For 15 crystals that contain nickel, the density, density of states near the Fermi level and volume per atom below were calculated with LDA using CP2K.

| crystal | density (g/cm³) | DOS within 0.2 eV of the Fermi level (states/eV per atom) | volume per atom (Å³) |
|---|---|---|---|
| GaNi3 (Fm-3m) | 9.55 | 0.74 | 10.68 |
| Ni3Sn4 (C2/m) | 9.13 | 0.40 | 16.92 |
| Ni2AgSi (Heusler) | 8.84 | 0.52 | 11.89 |
| NiSb (rock salt) | 8.75 | 0.63 | 17.12 |
| Ni6BC2 (P-62m) | 8.65 | 0.46 | 8.25 |
| Ni6Si2Ge (P-6) | 8.34 | 0.30 | 10.64 |
| ZnNiSn2 (P-3m1) | 8.29 | 0.37 | 18.10 |
| ZrNi (Cmcm) | 7.97 | 0.70 | 15.62 |
| Zr2Ni (I4/mcm) | 7.82 | 0.98 | 17.07 |
| Ni2BrN (P-4m2) | 6.21 | 0.68 | 14.12 |
| MgNiAs (half-Heusler) | 5.74 | 0.51 | 15.23 |
| Ni3Si5Sb (P3m1) | 5.69 | 0.22 | 14.22 |
| NaYNi4Si2 (P-6m2) | 5.41 | 0.58 | 15.46 |
| NiSBr (Pmmn) | 4.99 | 0.59 | 18.91 |
| Al2Ni (C2/m) | 4.91 | 0.39 | 12.71 |

The volume per atom and the density show no clear relation in this table. Density follows from two quantities: the mean atomic mass and the volume per atom. Their ratio in u per Å³, times 1.6605, is the density in g/cm³. With almost equal volume per atom, 15.62 Å³ for ZrNi and 15.46 Å³ for NaYNi4Si2, the two differ clearly in density: 7.97 g/cm³ against 5.41 g/cm³.